# Calculated mean nearest-neighbour distance and density of states near the Fermi level of sheets that contain selenium

The table below lists the mean nearest-neighbour distance and density of states near the Fermi level of 14 sheets that contain selenium. All values were calculated with PBE+D3(BJ) in the unnamed plane-wave code.

```
crystal             form  mean nearest-neighbour distance (Å)  DOS within 0.2 eV of the Fermi level (states/eV per atom)
Ni2TeSe     single layer                               2.3989                                                       1.40
NbSeS           2 layers                               2.5110                                                       0.78
NbWSe4          2 layers                               2.5462                                                       0.54
NbWSeS3     single layer                               2.4412                                                       0.46
TaSnSe2S2   single layer                               2.5329                                                       0.43
TaSnSe4     single layer                               2.6248                                                       0.42
TiPtTe2Se2  single layer                               2.6145                                                       0.40
ReWSe4      single layer                               2.5197                                                       0.37
MoTeSe          3 layers                               2.6039                                                       0.35
Pt3Te2Se4       2 layers                               2.5810                                                       0.30
WMo3Te6Se2  single layer                               2.6633                                                       0.26
Hf4Te6SeS   single layer                               2.7383                                                       0.20
TaSn2Se3S3  single layer                               2.5698                                                       0.20
Hf3SnSe8    single layer                               2.6863                                                       0.13
```

Looking down the table, you will see that a smaller mean nearest-neighbour distance mostly comes with a higher density of states near the Fermi level, although not in every case. The trend does not hold for TaSnSe4 compared with TaSn2Se3S3. Although TaSnSe4 has the higher density of states near the Fermi level, 0.42 states/eV per atom against 0.20 states/eV per atom, its mean nearest-neighbour distance of 2.6248 Å is larger than the 2.5698 Å of TaSn2Se3S3. At 1.40 states/eV per atom, Ni2TeSe tops the table in density of states near the Fermi level, while Hf3SnSe8 sits at the bottom with 0.13 states/eV per atom.